Below you'll find the maximum atomic spin moment, work function and density of states near the Fermi level of 9 films that contain cobalt. Everything was calculated in Quantum ESPRESSO at the PBEsol level.

```
crystal	crystal structure	film	max. spin moment of an atom (μB)	work function (eV)	DOS within 0.2 eV of the Fermi level (states/eV per atom)
CoNi2CuPt(001)	–	12 Å, Pt at the surface	1.753	5.5	1.32
Co2Rh2Ru(110)	I4/mmm	7.5 Å	1.883	5.0	1.40
CoS2(001)	Pa-3	8.1 Å	0.000	4.9	0.47
Co5Pd2(110)	–	9 Å, Pd at the surface	1.866	4.8	1.06
CoNiPt(100)	P4/nmm	6.6 Å	1.997	4.8	1.36
CoCuAg2(100)	Ama2	8.6 Å	1.725	4.7	0.92
AlCo2Ru2(001)	–	7 Å, Co at the surface	2.110	4.4	1.56
Fe3CoNi3(100)	Imm2	6.2 Å	2.912	4.4	1.17
AlCoCu(110)	half-Heusler	3.9 Å	0.827	4.4	0.99
```

There's a general trend here: the larger the maximum atomic spin moment, the higher the density of states near the Fermi level, more or less. One exception is Fe3CoNi3(100) against Co2Rh2Ru(110): Fe3CoNi3(100) has the larger maximum atomic spin moment (2.912 μB versus 1.883 μB), but its density of states near the Fermi level is lower, 1.17 states/eV per atom versus 1.40 states/eV per atom.